# Results for crystals of space group P-1: volume per atom, bulk modulus and Young's modulus

The table below contains 11 crystals of space group P-1, together with their volume per atom, bulk modulus and Young's modulus as calculated in SevenNet with SevenNet-l3i5.

\begin{tabular}{lrrr}
\hline
crystal & volume per atom (Å³) & bulk modulus (GPa) & Young's modulus (GPa) \\
\hline
HfTiTa4Nb2C8 & 11.3 & 294 & 421.66 \\
Zr4TaNbW2C8 & 11.9 & 280 & 376.40 \\
Hf2TiVO8 & 11.6 & 215 & 237.38 \\
YSc2In2N5 & 12.9 & 170 & 224.88 \\
ZrHf3O8 & 11.4 & 170 & 113.26 \\
ScTaO4 & 11.2 & 169 & 208.29 \\
Zr7P4O8 & 16.3 & 113 & 113.58 \\
NaLiSc4Au2O8 & 14.0 & 106 & 87.65 \\
V2ZnP4O14 & 12.3 & 61 & 71.03 \\
LiAuS2 & 21.6 & 16 & 17.61 \\
Li2BiAsF12 & 13.9 & 16 & 30.65 \\
\hline
\end{tabular}

As a general tendency, the volume per atom is smaller where the bulk modulus is higher. An exception is found in Zr4TaNbW2C8 and ScTaO4: although the bulk modulus of Zr4TaNbW2C8 is higher (280 GPa against 169 GPa), its volume per atom is larger than that of ScTaO4 (11.9 Å³ against 11.2 Å³). The volume per atom is largest for LiAuS2, at 21.6 Å³, and smallest for ScTaO4, at 11.2 Å³.